Computed maximum atomic spin moment and formation energy of crystals of three elements

This table covers 12 crystals of three elements. Their maximum atomic spin moment and formation energy were obtained from calculations with PBE in GPAW 26.7.0. Unlike the other columns, the mean atomic mass derives from the formula rather than from the calculations.

\begin{tabular}{lrrrr}
\hline
crystal & structure & max. spin moment of an atom (μB) & formation energy (eV/atom) & mean atomic mass (u) \\
\hline
MnFe5O8 & F-43m & 3.65 & -1.28 & 33.01 \\
Fe2NiIr & P3m1 & 2.67 & 0.08 & 90.65 \\
Co3Ni2Ru & P3m1 & 1.76 & 0.08 & 65.88 \\
NbCr2C3 & P-3m1 & 1.54 & -0.10 & 38.82 \\
MnPC & Pmm2 & 3.04 & 0.56 & 32.64 \\
VMnP & P4/nmm & 1.51 & -0.69 & 45.62 \\
HfTaFe4 & P6\_3mc & 1.69 & -0.25 & 97.14 \\
GaCuF4 & R-3m & 0.11 & -1.80 & 34.88 \\
Mn4CdO8 & C2/m & 3.60 & -1.52 & 35.40 \\
VPtSi & P-62m & 0.99 & -0.60 & 91.37 \\
FeNi9Pt2 & Cmmm & 2.89 & -0.07 & 81.19 \\
Co4NiRh & Cm & 1.81 & 0.02 & 66.22 \\
\hline
\end{tabular}

The table shows no clear relation between the maximum atomic spin moment and the formation energy.